# Table of densities of states near the Fermi level for crystals of three elements

The table lists the densities of states near the Fermi level of 14 crystals of three elements, calculated with AM05+SOC in VASP 6.6.1. Structural relaxation was done separately, with PBEsol, prior to these calculations. The column for mean atomic mass follows directly from each formula and involves no calculation of the crystal.

```
crystal  structure  mean atomic mass (u)  DOS within 0.2 eV of the Fermi level (states/eV per atom)
Nb2VN3       P-6m2                    46                                                      0.147
Sc3AlC       Pm-3m                    35                                                      0.231
CuAuSn2      P-3m1                   124                                                      0.323
SiPbAs2       P3m1                    96                                                      0.348
HfMo3N4      P-3m1                    65                                                      0.364
NbMo3N4      P-3m1                    55                                                      0.458
HfTiN       Pmn2_1                    80                                                      0.459
VW2N3        P-6m2                    77                                                      0.470
NiPdSi        P3m1                    64                                                      0.494
TiWN        Pmn2_1                    82                                                      0.497
ZrTiN       Pmn2_1                    51                                                      0.502
Hf3AlC       Pm-3m                   115                                                      0.510
Ti3AlC       Pm-3m                    37                                                      0.582
In2TeS2     I4/mmm                    84                                                      0.758
```

Of all entries, In2TeS2 has the highest density of states near the Fermi level (0.758 states/eV per atom). The lowest belongs to Nb2VN3 (0.147 states/eV per atom). No clear relation between the mean atomic mass and the density of states near the Fermi level is apparent in these data.